## Band gaps across crystals of space group R3m

For 16 crystals of space group R3m, the table gives band gaps. Everything in it was computed with r2SCAN in VASP. For the geometries, I used structures that had already been relaxed with PBE+D3(BJ), a different method. The mean atomic mass doesn't come out of the calculations at all. It is fixed by the formula.

| crystal | band gap (eV) | mean atomic mass (u) |
|---|---|---|
| SnBi2P2I2 | 0.000 | 122 |
| TaS2 | 0.000 | 82 |
| NbReSe2S2 | 0.000 | 84 |
| MgMnPCl | 0.000 | 36 |
| CdGeS3 | 0.000 | 56 |
| ZnCdAsI | 0.154 | 95 |
| Zr2SeS3 | 0.209 | 60 |
| Sb4Te3S3 | 0.241 | 97 |
| HfSeS | 0.402 | 97 |
| ZnSnTeSe | 0.487 | 98 |
| WMoSe2S2 | 0.723 | 84 |
| In4Se3S | 0.770 | 91 |
| WTeSe | 0.838 | 130 |
| WO2 | 1.123 | 72 |
| Ga4Se3S | 1.378 | 68 |
| Ga2SeS | 1.505 | 63 |

Comparing the band gap with the mean atomic mass across the table, there is no clear pattern. For the 3 crystals that contain tungsten, the mean band gap is 0.895 eV. For all the others it is 0.396 eV.